Crystals that contain titanium compared by formation energy and density

We calculate the formation energy and density of 11 crystals that contain titanium. We use PET-MAD-S 1.6 and run the calculations in UPET. The table below shows the results.

| crystal | structure | formation energy (eV/atom) | density (g/cm³) |
|---|---|---|---|
| Hf3TiAl2C2 | P-3m1 | −0.786 | 8.713 |
| Ti3V2Si3 | P6_3/mcm | −0.808 | 4.778 |
| ZrTi4N5 | I4/mmm | −1.943 | 5.764 |
| Ti3Sn | Cmcm | −0.332 | 6.057 |
| TiPdGe | P-62m | −0.710 | 8.085 |
| Cs2TiAg2S4 | P4_2/mcm | −1.214 | 4.336 |
| TiSiN2 | P4/nmm | −1.052 | 4.893 |
| TiRu2W | P4/mmm | −0.333 | 12.323 |
| TiW4 | Fmmm | −0.047 | 16.231 |
| Ti3Al2WC2 | P3m1 | −0.671 | 6.182 |
| Cs2TiF6 | P-3m1 | −3.580 | 4.326 |

Cs2TiF6 shows the lowest formation energy, −3.580 eV/atom. TiW4 shows the highest, −0.047 eV/atom. As a rule, a higher formation energy comes with a higher density. The rule is a tendency, not a law. Hf3TiAl2C2 has a formation energy of −0.786 eV/atom and a density of 8.713 g/cm³. Ti3Sn has a higher formation energy, −0.332 eV/atom. Its density, 6.057 g/cm³, is nonetheless lower. This pair goes against the trend. Ti3V2Si3 and ZrTi4N5 give one more counterexample. Here Ti3V2Si3 has the higher formation energy: −0.808 eV/atom versus −1.943 eV/atom. But the density of Ti3V2Si3 is 4.778 g/cm³, and that value is lower than the 5.764 g/cm³ of ZrTi4N5.